**Crystals of space group Pmma: density of states near the Fermi level, density and mean nearest-neighbour distance**

For 8 crystals of space group Pmma, the density of states near the Fermi level, density and mean nearest-neighbour distance were calculated with PBE using Quantum ESPRESSO 7.5, and the results are collected in the table below. The mean atomic mass is determined by the formula and does not depend on the calculations.

| crystal | DOS within 0.2 eV of the Fermi level (states/eV per atom) | density (g/cm³) | mean atomic mass (u) | mean nearest-neighbour distance (Å) |
|---|---|---|---|---|
| PtW | 0.66 | 20.3 | 189 | 2.7601 |
| TiPd | 1.22 | 8.1 | 77 | 2.7413 |
| Pd2SiGe | 0.26 | 8.5 | 78 | 2.5563 |
| S | 0.47 | 2.2 | 32 | 2.3186 |
| SiSn | 0.15 | 4.4 | 73 | 2.5748 |
| TiNbRu2 | 0.66 | 9.3 | 86 | 2.6464 |
| HgPbO2 | 0.23 | 10.7 | 110 | 2.3640 |
| PtMo | 0.75 | 15.8 | 146 | 2.7464 |

Every crystal occupies the same position whether the list is ordered by mean atomic mass or by density. The highest density here is that of PtW, 20.3 g/cm³, and the lowest is found for S, 2.2 g/cm³.